### Longitudinal speed of sound and volume per atom for a set of crystals of four elements

The values of longitudinal speed of sound and volume per atom below were calculated, not measured. They cover 15 crystals of four elements and were obtained with PET-OMAD-S in UPET.

```
crystal             longitudinal speed of sound (km/s)  volume per atom (Å³)
Hg2BiSbAs2 (Pm)                                   2.05                26.693
Cs2TeBr3Cl3 (Fmm2)                                2.13                33.868
SiGeSnPb5 (P222)                                  2.69                35.056
In2CuAsTe2 (I-4m2)                                3.61                29.254
MgCdSeS (Cm)                                      4.22                25.330
Zn5TeSe3S (Imm2)                                  4.33                22.771
Ga3InAs2P2 (Pm)                                   4.87                22.651
ZrHf2AlN (Cmc2_1)                                 4.97                16.606
MgZn2CdS4 (I-42m)                                 5.04                21.315
Li2Al2SiGe (P-4m2)                                6.80                17.335
Hf2SiGeO8 (Pmmm)                                  6.84                10.675
YSc2In3N6 (I4mm)                                  6.89                12.429
AlGaInN3 (Cm)                                     6.94                12.387
YSc3InN5 (R3m)                                    7.86                12.032
Sc2AlGaN4 (P4/mmm)                                9.32                10.172
```

Crystals with a higher longitudinal speed of sound mostly have a smaller volume per atom. SiGeSnPb5 and Hg2BiSbAs2 go against the tendency. The longitudinal speed of sound is higher for SiGeSnPb5, at 2.69 km/s against 2.05 km/s. Its volume per atom is still larger, at 35.056 Å³ against 26.693 Å³.

AlGaInN3 likewise runs against the tendency when compared with Hf2SiGeO8. The longitudinal speed of sound of AlGaInN3 is 6.94 km/s, which is higher than the 6.84 km/s of Hf2SiGeO8. Its volume per atom, however, is 12.387 Å³ and thus larger than 10.675 Å³. For the volume per atom, Sc2AlGaN4 marks the low end of the table and SiGeSnPb5 the high end.